Each of the 8 crystals of four elements in this table has its minimum optical phonon frequency and Young's modulus from a PET-OMat-S calculation run in UPET.

```
crystal	structure	min. optical phonon at Γ (cm⁻¹)	Young's modulus (GPa)
Y2Sc2InN5	R-3m	81.10	268.21
Al3InBi3As	Cm	24.17	54.98
FeNiPtMo	P4mm	105.76	261.60
Ti4CoPt3Si8	Pm	60.29	123.97
NbW2Si5Sn	Cm	113.06	307.22
Ti2NiPdSi2	P2_1/m	125.97	212.57
HfCoNiSi2	Cmme	86.16	209.75
MnZnCdSe3	Imm2	45.46	46.56
```

No other crystal in the table reaches the minimum optical phonon frequency of Ti2NiPdSi2, 125.97 cm⁻¹, and none falls below that of Al3InBi3As, 24.17 cm⁻¹. In most rows, minimum optical phonon frequency and Young's modulus move together: a higher minimum optical phonon frequency usually comes with a higher Young's modulus. One pair that goes against it is Ti2NiPdSi2 and Y2Sc2InN5. Although Ti2NiPdSi2 has the higher minimum optical phonon frequency, 125.97 cm⁻¹ compared with 81.10 cm⁻¹, its Young's modulus of 212.57 GPa is lower than the 268.21 GPa of Y2Sc2InN5.